# Shear modulus, formation energy and bulk modulus across crystals of space group P2/m

For 11 crystals of space group P2/m, the shear modulus, formation energy and bulk modulus given here were computed with PET-OMat-S, using UPET 0.3.1. The mean atomic mass needs no calculation of this kind, since it is fixed by the formula of each crystal.

```
crystal	shear modulus (GPa)	formation energy (eV/atom)	bulk modulus (GPa)	mean atomic mass (u)
AlCo2Ag3	32.81	0.184	107.3	78.1
HfTiNb2N4	115.82	-1.380	278.0	58.5
SrMgZnN2	70.27	-0.548	99.7	41.1
TiNb5Co8Ag2	51.84	-0.039	174.4	75.0
Pb4Te2SeS	21.60	-0.472	43.0	149.4
HfTi7N8	152.00	-1.777	268.4	39.1
Al5Cu2Ru3	90.35	-0.567	161.7	56.5
TiNb5	19.32	0.007	155.8	85.4
Al5Ni2CuRu2	86.28	-0.615	163.2	51.8
HfNb5	19.95	0.034	148.9	107.2
Sn4Te2SeS	22.10	-0.350	46.2	105.1
```

The bulk modulus and the shear modulus move largely in step, and a higher shear modulus is found mostly among the crystals whose bulk modulus is higher. Compare TiNb5 with SrMgZnN2. The former has the higher bulk modulus, 155.8 GPa against 99.7 GPa, but its shear modulus is lower, 19.32 GPa against 70.27 GPa. A similar exception holds for TiNb5Co8Ag2 compared with Al5Cu2Ru3: with 174.4 GPa against 161.7 GPa, TiNb5Co8Ag2 has the higher bulk modulus, but its shear modulus is lower, at 51.84 GPa as opposed to 90.35 GPa for Al5Cu2Ru3. The highest bulk modulus in the set belongs to HfTiNb2N4 (278.0 GPa), and the lowest belongs to Pb4Te2SeS (43.0 GPa). A mean bulk modulus of 231.8 GPa is found for the 3 crystals that contain hafnium, compared with 118.9 GPa for all other entries.